Distance to the site's neighbours, change in volume per atom and substitution energy, computed for point defects in crystals that contain molybdenum

Calculations with PET-OMAD-S in UPET gave the distance to the site's neighbours, change in volume per atom and substitution energy of 12 point defects in crystals that contain molybdenum shown in the table.

<table>
<tr><th>crystal</th><th>crystal structure</th><th>defect</th><th>mean distance to neighbours (Å)</th><th>change in volume (%)</th><th>substitution energy (eV)</th></tr>
<tr><td>TaCo3Ni3Mo</td><td>Amm2</td><td>V-doped, cell of 32 atoms</td><td>2.4974</td><td>-1.15</td><td>0.42</td></tr>
<tr><td>BaMoO3</td><td>cubic perovskite</td><td>K-doped, cell of 40 atoms</td><td>2.8342</td><td>-0.88</td><td>1.58</td></tr>
<tr><td>TiAl6Mo</td><td>C2/m</td><td>Zn-doped, cell of 24 atoms</td><td>2.7700</td><td>-0.31</td><td>0.05</td></tr>
<tr><td>MoP2</td><td>Cmc2_1</td><td>Ru-doped, cell of 36 atoms</td><td>2.4735</td><td>-0.30</td><td>0.85</td></tr>
<tr><td>NbMoN2</td><td>P-6m2</td><td>Ta-doped, cell of 32 atoms</td><td>2.1926</td><td>0.00</td><td>-0.01</td></tr>
<tr><td>WMoSi4</td><td>P2_1/m</td><td>Al-doped, cell of 24 atoms</td><td>2.6333</td><td>0.66</td><td>0.24</td></tr>
<tr><td>Ti3Al8Mo</td><td>Imm2</td><td>Cd-doped, cell of 24 atoms</td><td>2.8271</td><td>1.29</td><td>0.68</td></tr>
<tr><td>TiMoN2</td><td>P-6</td><td>In-doped, cell of 36 atoms</td><td>2.2235</td><td>1.75</td><td>3.38</td></tr>
<tr><td>MoP</td><td>WC type</td><td>Sb-doped, cell of 36 atoms</td><td>2.5875</td><td>2.11</td><td>2.79</td></tr>
<tr><td>Mo3Si5Ge</td><td>Fmm2</td><td>Sb-doped, cell of 27 atoms</td><td>2.7047</td><td>2.66</td><td>2.12</td></tr>
<tr><td>MoSiAs</td><td>P4/nmm</td><td>Sb-doped, cell of 24 atoms</td><td>2.6593</td><td>3.34</td><td>2.27</td></tr>
<tr><td>NiMoP</td><td>P-62m</td><td>Sb-doped, cell of 27 atoms</td><td>2.3894</td><td>3.35</td><td>2.98</td></tr>
</table>

In most cases, the higher the substitution energy, the larger the change in volume per atom. One exception: substitution energy is 1.58 eV for K-doped BaMoO3 and 0.24 eV for Al-doped WMoSi4, while change in volume per atom is -0.88 % for K-doped BaMoO3 and 0.66 % for Al-doped WMoSi4, so the change in volume per atom of K-doped BaMoO3 is smaller despite its higher substitution energy. Likewise, V-doped TaCo3Ni3Mo (substitution energy 0.42 eV, change in volume per atom -1.15 %) and Ta-doped NbMoN2 (substitution energy -0.01 eV, change in volume per atom 0.00 %) do not follow the tendency: V-doped TaCo3Ni3Mo has the higher substitution energy, but its change in volume per atom is smaller. The largest value of substitution energy belongs to In-doped TiMoN2 (3.38 eV), the smallest to Ta-doped NbMoN2 (-0.01 eV). Each defect is neutral, and its energy is computed for atoms exchanged with the pure elements.